# Calculated volume per atom, formation energy and density for crystals of three elements

The table below covers 8 crystals of three elements. The volume per atom, formation energy and density in it were calculated with r2SCAN, using GPAW 26.7.0. The mean atomic mass is set by the formula alone, and the calculations don't enter into it.

| crystal | volume per atom (Å³) | mean atomic mass (u) | formation energy (eV/atom) | density (g/cm³) |
|---|---|---|---|---|
| Ta6WC7 (C2/m) | 11.005 | 96.69 | -0.5903 | 14.6 |
| Ta5MoN6 (P-6m2) | 10.680 | 90.40 | -1.1509 | 14.1 |
| Zn2CdSe3 (P3m1) | 24.549 | 80.01 | -0.7927 | 5.4 |
| BaPbO3 (I4/mcm) | 15.769 | 78.51 | -1.9191 | 8.3 |
| SrPtSi3 (I4mm) | 18.606 | 73.39 | -0.6751 | 6.6 |
| SiGe2Sn (R3m) | 24.907 | 73.01 | 0.0847 | 4.9 |
| Sc4As3P (Pm-3m) | 20.107 | 54.45 | -1.6415 | 4.5 |
| Ti3GeC2 (P6_3/mmc) | 12.286 | 40.04 | -0.9826 | 5.4 |

The volume per atom spans from 10.680 Å³ for Ta5MoN6 up to 24.907 Å³ for SiGe2Sn. There's a tendency here in the other direction. Where the volume per atom is larger, the density is usually lower.

Not every crystal fits, though. SrPtSi3 has a volume per atom of 18.606 Å³ against 12.286 Å³ for Ti3GeC2, but its density, at 6.6 g/cm³, is higher than the 5.4 g/cm³ of Ti3GeC2. So SrPtSi3 takes up more volume per atom than Ti3GeC2 and is still denser. Density is the mean atomic mass divided by the volume per atom, and the mean atomic mass of SrPtSi3, 73.39 u, is well above the 40.04 u of Ti3GeC2. That explains it.